## Crystals that contain oxygen and their static permittivity, mean nearest-neighbour distance, refractive index and maximum zone-centre phonon frequency without LO shift

For 7 crystals that contain oxygen we ran PBEsol calculations in VASP 6.6.1. The table shows the resulting static permittivity, mean nearest-neighbour distance, refractive index and maximum zone-centre phonon frequency without LO shift.

| crystal | static relative permittivity | mean nearest-neighbour distance (Å) | long-wavelength refractive index | max. phonon at Γ, no LO shift (cm⁻¹) |
|---|---|---|---|---|
| ZrHfO4 (Pban) | 59 | 2.06 | 2.317 | 711.4 |
| LuTaO4 (C2/c) | 20 | 1.96 | 2.203 | 809.5 |
| YTaO4 (I4_1/a) | 24 | 1.96 | 2.165 | 800.2 |
| SnSiO4 (I4_1md) | 47 | 1.81 | 2.006 | 854.9 |
| Mg2ZnO3 (Immm) | 14 | 2.10 | 1.947 | 488.4 |
| MgZnAl4O8 (F-43m) | 8 | 1.92 | 1.809 | 750.1 |
| NaO (P-62m) | 6 | 1.94 | 1.583 | 869.0 |

The mean nearest-neighbour distance ranges from 1.81 Å for SnSiO4 up to 2.10 Å for Mg2ZnO3. Crystals with a higher maximum zone-centre phonon frequency without LO shift tend to have a smaller mean nearest-neighbour distance, though not in every case. Not every pair follows this. For LuTaO4 the maximum zone-centre phonon frequency without LO shift is 809.5 cm⁻¹ and the mean nearest-neighbour distance is 1.96 Å. For MgZnAl4O8 they are 750.1 cm⁻¹ and 1.92 Å. So the higher maximum zone-centre phonon frequency without LO shift here comes with the larger mean nearest-neighbour distance.